Calculations with PET-MAD-S 1.6 in UPET 0.3.1 gave the volume per atom and density for 16 crystals of space group P6_3/mmc, which are tabulated below.

| crystal | volume per atom (Å³) | density (g/cm³) |
|---|---|---|
| ScOs2 | 16.469 | 14.298 |
| Ta3AlC2 | 13.152 | 12.496 |
| IrSiGe | 14.578 | 11.122 |
| Ni3Sn | 12.531 | 9.766 |
| Ag3Sn | 18.884 | 9.724 |
| Hf2Ti2AlN3 | 12.503 | 8.661 |
| CdSiPb | 23.454 | 8.206 |
| HgSe | 29.695 | 7.817 |
| PbHCl | 19.862 | 6.790 |
| YGa3 | 19.323 | 6.404 |
| BaTiO3 | 13.177 | 5.877 |
| Sn | 35.574 | 5.541 |
| YAlO3 | 11.759 | 4.628 |
| LiGaO2 | 10.736 | 4.202 |
| Ti2AlC | 13.888 | 4.027 |
| Li2MgSb | 21.701 | 3.060 |

- The volume per atom and the density did not follow each other in any evident way.
- The density of each crystal equals its mean atomic mass over its volume per atom. For masses in u and volumes in Å³, a factor of 1.6605 converts the result to g/cm³.
- A mean density of 4.902 g/cm³ was found for the 3 crystals that contain oxygen, and one of 8.301 g/cm³ for the rest.